**Films with (010) faces that contain iridium: work function and density of states near the Fermi level**

Listed here are 7 films with (010) faces that contain iridium, each with its work function and density of states near the Fermi level as calculated in GPAW at the PBE level. These calculations start from structures that had already been relaxed with PBEsol.

| crystal | crystal structure | film | work function (eV) | DOS within 0.2 eV of the Fermi level (states/eV per atom) |
|---|---|---|---|---|
| PtIrSiGe(010) | Pmc2_1 | 6.1 Å | 4.841 | 0.3 |
| PtIr(010) | – | 8 Å, Ir at the surface | 5.519 | 1.4 |
| TiIrSi2(010) | P2_1/m | 8.0 Å | 4.768 | 0.6 |
| PdIrSi2(010) | Pmn2_1 | 10.8 Å | 4.917 | 0.5 |
| CoPt2Ir(010) | – | 8 Å, Co at the surface | 4.973 | 1.5 |
| NiPt2Ir(010) | – | 8 Å, Ni at the surface | 5.081 | 1.4 |
| AgPt2Ir(010) | – | 8 Å, Ag at the surface | 4.858 | 1.1 |

The highest density of states near the Fermi level in the table belongs to CoPt2Ir(010) (1.5 states/eV per atom), and the lowest to PtIrSiGe(010) (0.3 states/eV per atom). On the whole, the density of states near the Fermi level follows the work function: where the work function is larger, the density of states near the Fermi level tends to be higher too. The tendency does not hold for PtIr(010) and CoPt2Ir(010). Although the work function of PtIr(010) is larger (5.519 eV against 4.973 eV), its density of states near the Fermi level is lower than that of CoPt2Ir(010) (1.4 states/eV per atom against 1.5 states/eV per atom). If we separate out the 3 crystals that contain silicon, their mean density of states near the Fermi level is 0.5 states/eV per atom, against 1.4 states/eV per atom for the remainder of the table. A similar work function does not guarantee a similar density of states near the Fermi level, as PtIrSiGe(010) and AgPt2Ir(010) show. Their work function values are 4.841 eV and 4.858 eV, but their density of states near the Fermi level values are 0.3 states/eV per atom and 1.1 states/eV per atom.